# Table of Fermi velocity and density of states near the Fermi level for crystals of space group Pmmm

We ran r2SCAN calculations in VASP 6.6.1 for 9 crystals of space group Pmmm. The table shows the resulting Fermi velocity and density of states near the Fermi level. We did not relax the structures with the same method. The relaxation was done before, with PBEsol. No calculation is needed for the mean atomic mass. The formula gives it.

| crystal | mean Fermi velocity (×10⁵ m/s) | mean atomic mass (u) | DOS within 0.2 eV of the Fermi level (states/eV per atom) |
|---|---|---|---|
| AlNiCu | 6.620 | 50 | 0.40 |
| Fe2PdPt | 4.956 | 103 | 0.59 |
| ZrHfSi2 | 4.785 | 81 | 0.39 |
| Ta2AlIr | 4.412 | 145 | 0.58 |
| NbCoRhRu | 4.250 | 89 | 0.81 |
| Hf2GaRh | 4.099 | 132 | 0.79 |
| ScZrGa2 | 3.731 | 69 | 0.74 |
| CoNiPt2 | 3.591 | 127 | 0.94 |
| Fe2PdRu | 3.141 | 80 | 1.01 |

As a rule, a higher density of states near the Fermi level comes with a lower Fermi velocity. There may be exceptions. Not all crystals follow it. NbCoRhRu has a higher density of states near the Fermi level than ScZrGa2, 0.81 states/eV per atom versus 0.74 states/eV per atom. Its Fermi velocity, however, is higher: 4.250 ×10⁵ m/s versus 3.731 ×10⁵ m/s. The density of states near the Fermi level is highest for Fe2PdRu (1.01 states/eV per atom) and lowest for ZrHfSi2 (0.39 states/eV per atom).